### Exercise: density, volume per atom and maximum zone-centre phonon frequency without LO shift across crystals of two elements

The table below lists the calculated density, volume per atom and maximum zone-centre phonon frequency without LO shift of 13 crystals of two elements, obtained with PET-OMat-S in UPET 0.3.1.

| crystal | structure | density (g/cm³) | volume per atom (Å³) | max. phonon at Γ, no LO shift (cm⁻¹) |
|---|---|---|---|---|
| TaNb3 | Fm-3m | 10.434 | 18.3 | 203.6 |
| HfSe | WC type | 10.991 | 19.4 | 210.8 |
| Pt7Rh3 | P3m1 | 18.222 | 15.3 | 212.1 |
| Co3Pd | Pmmm | 9.699 | 12.1 | 243.4 |
| CoRh | NiAs type | 10.549 | 12.7 | 248.3 |
| Ni2Pt | I4/mmm | 13.803 | 12.5 | 253.7 |
| ZnCo | CsCl type | 8.640 | 11.9 | 258.6 |
| V3As | Pm-3n | 7.144 | 13.2 | 269.5 |
| Ta2Ag | I4/mcm | 14.289 | 18.2 | 301.9 |
| Si5Ge | P31m | 2.822 | 20.9 | 491.6 |
| Nb2N | CdI2 type | 7.912 | 14.0 | 523.3 |
| Si3P4 | P6_3 | 2.278 | 21.7 | 526.0 |
| SiC7 | P-43m | 3.354 | 6.9 | 1195.3 |

Of all entries, SiC7 shows the highest maximum zone-centre phonon frequency without LO shift (1195.3 cm⁻¹), while TaNb3 shows the lowest (203.6 cm⁻¹). If the rows are compared pairwise, the one with the higher density usually has the lower maximum zone-centre phonon frequency without LO shift.

Against the tendency, Ta2Ag combines a higher density than Co3Pd (14.289 g/cm³ against 9.699 g/cm³) with a maximum zone-centre phonon frequency without LO shift that is higher (301.9 cm⁻¹ against 243.4 cm⁻¹). Splitting the table helps. For the 3 crystals that contain silicon, the mean maximum zone-centre phonon frequency without LO shift is 737.6 cm⁻¹, and for the remaining ones it is 272.5 cm⁻¹.